Calculated values of densities of states near the Fermi level for 7 crystals of space group Pmmm that contain silicon follow. Method: r2SCAN+rVV10, program: VASP. All geometries come from a prior relaxation with PBEsol. Mean atomic mass needs no calculation. The formula fixes it.

```
crystal     DOS within 0.2 eV of the Fermi level (states/eV per atom)  mean atomic mass (u)
ZrHfTi2Si4                                                       0.51                  59.7
ZrTi2TaSi4                                                       0.51                  60.0
TiNbSiGe                                                         0.46                  60.4
HfTiSiGe                                                         0.48                  81.8
HfNbSi2                                                          0.50                  81.9
TiTaSiGe                                                         0.45                  82.4
Pd3Pt3Si2                                                        0.31                 120.1
```

A higher density of states near the Fermi level tends to go with a lower mean atomic mass in this set. HfNbSi2 and TiNbSiGe go against this: HfNbSi2 has the higher density of states near the Fermi level (0.50 states/eV per atom against 0.46 states/eV per atom), yet its mean atomic mass is higher, 81.9 u against 60.4 u. Mean density of states near the Fermi level: 0.50 states/eV per atom for the 3 entries that contain hafnium, 0.43 states/eV per atom for the rest. The calculations leave open whether all of these crystals can be made. A few exist only on paper.